Crystals that contain vanadium, calculated density of states near the Fermi level, maximum atomic spin moment and degree of spin polarisation near the Fermi level

The table lists density of states near the Fermi level, maximum atomic spin moment and degree of spin polarisation near the Fermi level for 6 crystals that contain vanadium, calculated with LAK in VASP 6.6.1. The mean atomic mass is not calculated but follows from the formula.

| crystal | structure | DOS within 0.2 eV of the Fermi level (states/eV per atom) | max. spin moment of an atom (μB) | mean atomic mass (u) | degree of spin polarisation (%) |
|---|---|---|---|---|---|
| Hf3VCN3 | Amm2 | 0.277 | 1.915 | 80.06 | 18.4 |
| VAu | P4/nmm | 0.662 | 0.924 | 123.96 | 22.5 |
| V6GaGe | Pm-3 | 1.122 | 0.341 | 56.00 | 43.0 |
| VNiSi | half-Heusler | 1.042 | 0.953 | 45.91 | 98.9 |
| LiVO2 | P4/mmm | 0.262 | 1.909 | 22.47 | 99.7 |
| TaVO4 | I-4m2 | 0.059 | 1.885 | 49.31 | 99.7 |

A larger maximum atomic spin moment tends to go with a lower density of states near the Fermi level, with some exceptions. Hf3VCN3 is an exception: its maximum atomic spin moment is larger than that of TaVO4 (1.915 μB against 1.885 μB), yet its density of states near the Fermi level is higher (0.277 states/eV per atom against 0.059 states/eV per atom). Of all entries, Hf3VCN3 has the largest maximum atomic spin moment and V6GaGe the smallest maximum atomic spin moment, at 1.915 μB and 0.341 μB.